For 18 crystals of space group Cm, we calculated the band gap and volume per atom with rSCAN, using VASP 6.6.1. The results are collected in the table below.

| crystal | band gap (eV) | volume per atom (Å³) |
|---|---|---|
| Al3AgSn | 0.00 | 18.74 |
| Si2GeSnC2 | 0.00 | 15.20 |
| GeSn3C2 | 0.00 | 19.63 |
| WMoSbAsP2 | 0.00 | 17.04 |
| WMoSb2P2 | 0.00 | 18.13 |
| Si3GeC2 | 0.00 | 13.15 |
| GePb3C2 | 0.00 | 22.60 |
| In4As3P | 0.26 | 27.74 |
| Ga3InAs4 | 0.39 | 24.20 |
| SiGe7 | 0.52 | 22.58 |
| AlGaIn3As3P2 | 0.84 | 24.93 |
| Ga4As3P | 1.18 | 22.11 |
| Ta3BiN4O4 | 1.34 | 14.19 |
| AlGaIn2P4 | 1.58 | 22.86 |
| Al4As3P | 1.75 | 22.22 |
| Mg2In2CdSiO8 | 2.00 | 11.90 |
| Ta3NbN4O4 | 2.28 | 13.56 |
| MgTaVO6 | 2.70 | 11.59 |

Going down the group in the series Al4As3P 1.75 eV, Ga4As3P 1.18 eV, In4As3P 0.26 eV, the band gap falls at every step. Knowing the volume per atom of a crystal in this set says little about its band gap. For GePb3C2 and Al4As3P the volume per atom is nearly the same, 22.60 Å³ and 22.22 Å³, whereas the band gap differs clearly: 0.00 eV for GePb3C2 and 1.75 eV for Al4As3P. Averaged over the 4 crystals that contain oxygen, the band gap is 2.08 eV. For the remaining crystals it is 0.47 eV.